Formation energy, maximum zone-centre phonon frequency without LO shift, Young's modulus and density of crystals of space group Cm, calculated values

Calculated formation energy, maximum zone-centre phonon frequency without LO shift, Young's modulus and density of 13 crystals of space group Cm are collected in the table. All values were obtained with PET-MAD-S 1.6+D3(BJ) in UPET.

| crystal | formation energy (eV/atom) | max. phonon at Γ, no LO shift (cm⁻¹) | Young's modulus (GPa) | density (g/cm³) |
|---|---|---|---|---|
| ScB7N8 | −1.25 | 1531 | 206 | 2.577 |
| GeSn2Se4S2 | −0.38 | 322 | 49 | 5.338 |
| In3TeSeS | −0.61 | 297 | 35 | 5.277 |
| Ga5InS6 | −0.82 | 374 | 53 | 4.099 |
| SbP5 | 0.08 | 432 | 52 | 3.583 |
| In2BiSbTe6 | −0.32 | 173 | 35 | 6.859 |
| Ga5InTe6 | −0.44 | 286 | 39 | 5.461 |
| Bi4Te3S3 | −0.37 | 229 | 46 | 7.258 |
| SnPI | −0.09 | 325 | 33 | 4.977 |
| AlGa2In3P6 | −0.44 | 425 | 97 | 4.257 |
| Ga3In3Sb2N4 | −0.08 | 619 | 77 | 6.698 |
| GeSnBi4Se8 | −0.39 | 206 | 48 | 7.068 |
| Al2Ga2InP5 | −0.56 | 444 | 113 | 3.656 |

Values of the Young's modulus lie between 33 GPa, for SnPI, and 206 GPa, for ScB7N8. A higher maximum zone-centre phonon frequency without LO shift is, in most cases, accompanied by a higher Young's modulus. The trend does not hold for SnPI and GeSnBi4Se8. Although the maximum zone-centre phonon frequency without LO shift of SnPI is higher (325 cm⁻¹ compared with 206 cm⁻¹), its Young's modulus is lower, at 33 GPa against 48 GPa. Separating the 4 crystals that contain tellurium from the rest gives a mean Young's modulus of 39 GPa for this group and 81 GPa for the remainder.